Results for crystals of three elements: net spin moment per atom and density

The table covers 14 crystals of three elements. Their net spin moment per atom and density were obtained from calculations with PBEsol in Quantum ESPRESSO. No calculation is involved in the mean atomic mass. It is fixed by the formula.

| crystal | structure | mean atomic mass (u) | net moment per atom (μB) | density (g/cm³) |
|---|---|---|---|---|
| Fe3Co2Ni7 | P-4m2 | 58 | 1.3 | 9.09 |
| FeCoNi2 | Pmm2 | 58 | 1.4 | 9.11 |
| MnCuAs | P4/nmm | 64 | 1.0 | 7.91 |
| TiTaO4 | I4_1md | 49 | 0.1 | 7.29 |
| MnCo2Pb | Heusler | 95 | 1.3 | 11.67 |
| TiNbO4 | P4/mmm | 34 | 0.2 | 5.88 |
| Na4FeO3 | Cc | 24 | 0.5 | 2.74 |
| FeCoNi | Pmm2 | 58 | 1.6 | 9.00 |
| Cr2CdS4 | spinel | 49 | 0.9 | 4.37 |
| MnCoSe | half-Heusler | 64 | 1.3 | 7.59 |
| KCrO2 | C2/m | 31 | 0.0 | 4.38 |
| FeCo2Pd | P4/mmm | 70 | 1.6 | 9.84 |
| MnNi6Pt | P4/mmm | 75 | 0.9 | 11.11 |
| Fe7Pd6Pt | P4/mmm | 87 | 1.6 | 10.95 |

The 4 crystals that contain oxygen have a mean net spin moment per atom of 0.2 μB. For the others, the mean is 1.3 μB. A higher mean atomic mass mostly goes with a larger net spin moment per atom. MnNi6Pt and FeCoNi2 do not follow this: MnNi6Pt has the higher mean atomic mass (75 u against 58 u), but its net spin moment per atom is smaller (0.9 μB against 1.4 μB).